**Crystals of space group C2/m: band gaps**

We report the band gaps of 9 crystals of space group C2/m. The values were obtained from r2SCAN calculations in GPAW 26.7.0. All structures were first relaxed with PBEsol, a method other than the one used here. The mean atomic mass in the table is not a result of the calculations. It follows directly from the chemical formula.

```
crystal,band gap (eV),mean atomic mass (u)
ScAlCu2O4,2.33,32.9
WSiGe,0.00,94.9
AlPb,0.00,117.1
ScGaCu2O4,1.63,38.2
Na4AlAgSn2,0.00,58.0
KCu3S2,0.81,49.0
Mn3Zn2O8,1.75,32.6
ScInCu2O4,1.48,43.9
ScIn2Cu3O6,1.33,46.8
```

Along ScAlCu2O4 2.33 eV, ScGaCu2O4 1.63 eV, ScInCu2O4 1.48 eV, where only one element changes down a group, each step lowers the band gap. A higher mean atomic mass generally goes with a smaller band gap, although not in every case. A departure from this pattern appears for ScAlCu2O4 and Mn3Zn2O8. The mean atomic mass is higher for ScAlCu2O4 (32.9 u) than for Mn3Zn2O8 (32.6 u), yet the band gap is larger for ScAlCu2O4 (2.33 eV) than for Mn3Zn2O8 (1.75 eV). Averaged over the 5 crystals that contain oxygen, the band gap is 1.70 eV, against 0.20 eV for the rest.